## Calculated ionisation energy, electron affinity and band gap of films that contain chlorine

This table gives ionisation energy, electron affinity and band gap for 13 films that contain chlorine. Calculations done in VASP 6.6.1 at the PBE+D3(BJ) level. Before these runs, all structures were relaxed with PBEsol.

| crystal | crystal structure | film | ionisation energy (eV) | electron affinity (eV) | band gap (eV) |
|---|---|---|---|---|---|
| KClO4(001) | Pnma | 10.9 Å | 7.45 | 1.9 | 5.593 |
| BaCl2(010) | Pnma | 9.3 Å | 6.68 | 1.6 | 5.079 |
| KCl(001) | rock salt | 12.4 Å | 6.22 | 1.2 | 5.054 |
| Na2BrCl(110) | P4/mmm | 11.5 Å | 6.56 | 1.9 | 4.669 |
| CsRbCl2(110) | P4/mmm | 10.1 Å | 5.76 | 1.1 | 4.614 |
| Rb2CdCl4(100) | I4/mmm | 13.0 Å | 6.20 | 3.0 | 3.215 |
| Mg2BrCl3(11-20) | P-6m2 | 6.5 Å | 6.66 | 3.6 | 3.084 |
| Na3Ag2Cl5(010) | Immm | 11.0 Å | 5.14 | 3.0 | 2.160 |
| CuCl(11-20) | wurtzite | 5.6 Å | 5.47 | 3.3 | 2.124 |
| Cu5Br2Cl3(110) | – | 9 Å, Br at the surface | 5.10 | 4.0 | 1.125 |
| Cd2PCl(11-20) | P3m1 | 8.6 Å | 5.31 | 4.4 | 0.941 |
| Cu5I2Cl3(110) | – | 9 Å, I at the surface | 4.57 | 3.7 | 0.865 |
| Cu5Cl3F2(110) | – | 9 Å, F at the surface | 4.75 | 4.0 | 0.705 |

The ionisation energy of KClO4(001) is the highest here, 7.45 eV. That of Cu5I2Cl3(110) is the lowest, 4.57 eV. Crystals with a higher ionisation energy mostly have a larger band gap too. Not without exceptions. Compare Mg2BrCl3(11-20) and KCl(001). Mg2BrCl3(11-20) has the higher ionisation energy, 6.66 eV against 6.22 eV. But its band gap is smaller, 3.084 eV against 5.054 eV. Mean ionisation energy for the 4 crystals that contain copper: 4.97 eV. For the rest: 6.22 eV. Similar ionisation energy, different band gap: BaCl2(010) (6.68 eV, 5.079 eV) and Mg2BrCl3(11-20) (6.66 eV, 3.084 eV).